The table below holds the bulk modulus, density, volume per atom and shear modulus of 13 crystals of space group Amm2 that contain arsenic, obtained from SevenNet-l3i5 calculations performed in SevenNet 0.13.0.

```
crystal      bulk modulus (GPa)  density (g/cm³)  volume per atom (Å³)  shear modulus (GPa)
B4AsP3                   131.30              3.6                12.322                   65
Mn3Fe2RuAs3              169.12              8.2                13.577                   60
Mn3FeRu2As3              175.31              8.4                14.238                   48
MnCu7As4                  96.95              7.6                14.539                   21
Al4SbAs3                  60.02              3.7                25.472                   28
Al2In2As3P                58.25              4.4                25.667                   29
CdGeAs2                   46.24              5.2                26.984                   11
AlIn3As3P                 56.32              4.8                27.284                   27
In3AuAs3P                 49.74              6.0                27.630                   20
In4As3P                   49.61              5.1                28.866                   24
Ga4Bi3As                  33.81              6.6                30.989                   13
K4Ag2SbAs                 16.32              3.6                33.183                    7
Ba2AlAs                   23.32              4.5                34.782                   15
```

In most cases, the bulk modulus is higher where the shear modulus is higher. B4AsP3 departs from this trend: its shear modulus of 65 GPa exceeds the 48 GPa of Mn3FeRu2As3, yet its bulk modulus of 131.30 GPa is lower than the 175.31 GPa of Mn3FeRu2As3. Likewise, Al2In2As3P combines a higher shear modulus than MnCu7As4 (29 GPa vs. 21 GPa) with a lower bulk modulus (58.25 GPa vs. 96.95 GPa). Averaged over the 3 crystals that contain manganese, the shear modulus is 43 GPa. The remaining crystals average 24 GPa. With 65 GPa, B4AsP3 shows the highest shear modulus. K4Ag2SbAs shows the lowest, with 7 GPa.